I ran SCAN calculations in VASP 6.6.1 on 7 crystals of two elements to get their Drude plasma energy and volume per atom. The table gives the results. I did not calculate the mean atomic mass. It comes from the chemical formula alone.

```
crystal           mean atomic mass (u)  Drude plasma energy (eV)  volume per atom (Å³)
ZrC (rock salt)                  51.62                     3.243                 13.03
FeRu (WC type)                   78.46                     7.549                 11.56
ScSb (rock salt)                 83.36                     2.845                 25.18
HfC (rock salt)                  95.25                     3.646                 12.28
TaMo (CsCl type)                138.45                     8.279                 16.38
PtRu (P4/mmm)                   148.07                     9.243                 13.89
PdPt (P4/mmm)                   150.75                     7.941                 14.71
```

PtRu has the highest Drude plasma energy in the table, 9.243 eV, and ScSb the lowest, 2.845 eV. As a rule, a higher mean atomic mass goes with a higher Drude plasma energy in this table. ScSb does not fit this: its mean atomic mass is higher than that of ZrC (83.36 u against 51.62 u), yet its Drude plasma energy is lower (2.845 eV against 3.243 eV).